# Calculated net spin moments per atom of crystals of four elements

We calculated the net spin moments per atom of 7 crystals of four elements with LAK, using VASP, and collected the results in the table. All structures had first been relaxed with a separate method, PBE+D3(BJ). The mean atomic mass column needs no calculation of the crystal. The formula fixes it.

| crystal | structure | mean atomic mass (u) | net moment per atom (μB) |
|---|---|---|---|
| ReMoTeS3 | P3m1 | 84.3 | 0.15 |
| ReW3Se2S6 | P3m1 | 90.7 | 0.08 |
| ReWSeS3 | P3m1 | 90.9 | 0.17 |
| ReWTeS3 | P3m1 | 99.0 | 0.15 |
| Re2TeSeS2 | P3m1 | 107.2 | 0.24 |
| ZrHfV2Te8 | P2/m | 116.0 | 0.21 |
| NbVSn2Te8 | P2/m | 116.8 | 0.18 |

There is a clear tendency in the table. Crystals whose net spin moment per atom is larger usually have a mean atomic mass that is higher. One pair that goes against it is Re2TeSeS2 (net spin moment per atom 0.24 μB, mean atomic mass 107.2 u) and NbVSn2Te8 (net spin moment per atom 0.18 μB, mean atomic mass 116.8 u). Re2TeSeS2 has the larger net spin moment per atom, yet its mean atomic mass is lower.

Start with the extremes: the net spin moment per atom is largest for Re2TeSeS2, at 0.24 μB, and smallest for ReW3Se2S6, at 0.08 μB. The 3 crystals that contain tungsten have a mean net spin moment per atom of 0.13 μB, the others one of 0.20 μB.